# Table of surface energy and mean nearest-neighbour distance for films with (010) faces that contain tungsten

The table lists the surface energy and mean nearest-neighbour distance of 10 films with (010) faces that contain tungsten, as calculated with PBE in CP2K.

<table>
<tr><th>crystal</th><th>crystal structure</th><th>film</th><th>surface energy (J/m²)</th><th>mean nearest-neighbour distance (Å)</th></tr>
<tr><td>WMoO4(010)</td><td>Cmmm</td><td>10.5 Å</td><td>1.282</td><td>1.955</td></tr>
<tr><td>NbWO4(010)</td><td>Cmmm</td><td>14.1 Å</td><td>1.003</td><td>1.972</td></tr>
<tr><td>TaWN2(010)</td><td>Pmc2_1</td><td>5.8 Å</td><td>2.580</td><td>2.113</td></tr>
<tr><td>WP2(010)</td><td>Cmc2_1</td><td>11.1 Å</td><td>1.428</td><td>2.291</td></tr>
<tr><td>CoWP(010)</td><td>Pnma</td><td>3.8 Å</td><td>2.297</td><td>2.298</td></tr>
<tr><td>NbWSi4(010)</td><td>P2_1/m</td><td>4.6 Å</td><td>2.103</td><td>2.551</td></tr>
<tr><td>NbW2(010)</td><td>Fmmm</td><td>4.5 Å</td><td>2.913</td><td>2.634</td></tr>
<tr><td>WMo2(010)</td><td>Fmmm</td><td>9.0 Å</td><td>2.956</td><td>2.679</td></tr>
<tr><td>TaAgW3(010)</td><td>Cm</td><td>9.1 Å</td><td>2.458</td><td>2.684</td></tr>
<tr><td>TaW(010)</td><td>Cmmm</td><td>11.5 Å</td><td>2.802</td><td>2.754</td></tr>
</table>

Where the mean nearest-neighbour distance is larger, the surface energy is usually higher too. An exception is NbWSi4(010): its mean nearest-neighbour distance is larger than that of TaWN2(010) (2.551 Å against 2.113 Å), yet its surface energy is lower (2.103 J/m² against 2.580 J/m²). For the 3 crystals that contain tantalum, the surface energy averages 2.613 J/m². The remaining crystals average 1.997 J/m². A surface energy of 2.956 J/m² is calculated for WMo2(010), the highest value in the table. The lowest, 1.003 J/m², belongs to NbWO4(010).